# Table of elastic constant C33, elastic constant C11, band gap and elastic constant C13 for crystals that contain aluminium

Consider 6 crystals that contain aluminium. For each of them, elastic constant C33, elastic constant C11, band gap and elastic constant C13 were calculated with PBE+D3(BJ), using the unnamed plane-wave code, and the results are collected in the table.

| crystal | structure | C33 (GPa) | C11 (GPa) | band gap (eV) | C13 (GPa) |
|---|---|---|---|---|---|
| AlBPN | P-6m2 | 33 | 443.0 | 0.1 | 0 |
| Al4Te2SeS | P3m1 | 33 | 83.6 | 0.9 | 12 |
| AlGaTe2 | P3m1 | 34 | 73.0 | 0.5 | 10 |
| Al2TeSe | P-6m2 | 35 | 80.4 | 0.9 | 10 |
| Al2SeS2 | P-3m1 | 44 | 117.5 | 0.5 | 9 |
| AlP | R-3m | 182 | 143.4 | 0.7 | 38 |

If the rows are compared pairwise, the one with the higher elastic constant C13 usually also has the larger band gap. Against the tendency, AlP combines a higher elastic constant C13 than Al2TeSe (38 GPa against 10 GPa) with a band gap that is smaller (0.7 eV against 0.9 eV).